# Density of states near the Fermi level and maximum atomic spin moment computed for point defects in crystals that contain chromium

Listed below are the density of states near the Fermi level and maximum atomic spin moment of 11 point defects in crystals that contain chromium, as calculated using r2SCAN and the VASP 6.6.1 code. Prior to these calculations, the geometries were relaxed with PBEsol.

| crystal | crystal structure | defect | DOS within 0.4 eV of the Fermi level (states/eV per atom) | max. spin moment of an atom (μB) |
|---|---|---|---|---|
| Cr2CoO4 | spinel | Mg-doped, cell of 28 atoms | 0.00 | 2.917 |
| Cr4InCuSe8 | F-43m | Bi-doped, cell of 28 atoms | 0.15 | 3.145 |
| VCr2O4 | spinel | V vacancy, cell of 27 atoms | 0.16 | 3.020 |
| Cr2Se3 | R-3 | Cr vacancy (site 3 of 3), cell of 29 atoms | 0.30 | 2.998 |
| TaCrC2 | R-3m | 14.3% Mn | 0.33 | 2.718 |
| Ti2CrN3 | P-3m1 | Nb-doped, cell of 24 atoms | 0.38 | 2.513 |
| CrCS | Pmn2_1 | Cr vacancy, cell of 23 atoms | 0.43 | 2.026 |
| CrSb2 | I4/mcm | Li interstitial, cell of 25 atoms | 0.52 | 3.102 |
| MnCrAs | P4/nmm | Ti-doped, cell of 24 atoms | 0.65 | 3.530 |
| CrAl2FeCo4 | R-3m | 25% Cd | 0.75 | 2.884 |
| TaNbCr4 | F-43m | Mn-doped, cell of 24 atoms | 0.80 | 3.598 |

The density of states near the Fermi level and the maximum atomic spin moment appear to be unrelated in this table. The largest maximum atomic spin moment in the table is that of Mn-doped TaNbCr4, at 3.598 μB, whereas the Cr vacancy in CrCS, at 2.026 μB, has the smallest.